Here we list band gaps for 6 crystals that contain gallium. The calculations used SCAN and were run in GPAW. The structures used here come from an earlier relaxation with LDA. The mean atomic mass is given by the formula of each crystal. It is not a result of the calculations.

| crystal | structure | band gap (eV) | mean atomic mass (u) |
|---|---|---|---|
| GaSb | wurtzite | 0.2 | 95.74 |
| GaAs | wurtzite | 1.0 | 72.32 |
| ScAlGa2Se6 | R3 | 1.1 | 68.52 |
| GaP | wurtzite | 1.8 | 50.35 |
| GaN | wurtzite | 2.6 | 41.87 |
| ScGaCu2O4 | P-3m1 | 1.5 | 38.22 |

Sorting by band gap roughly reverses the order by mean atomic mass. Crystals with a larger band gap mostly have a lower mean atomic mass. GaP is an exception. Its band gap is larger than that of ScGaCu2O4 (1.8 eV against 1.5 eV). Yet its mean atomic mass is higher: 50.35 u against 38.22 u.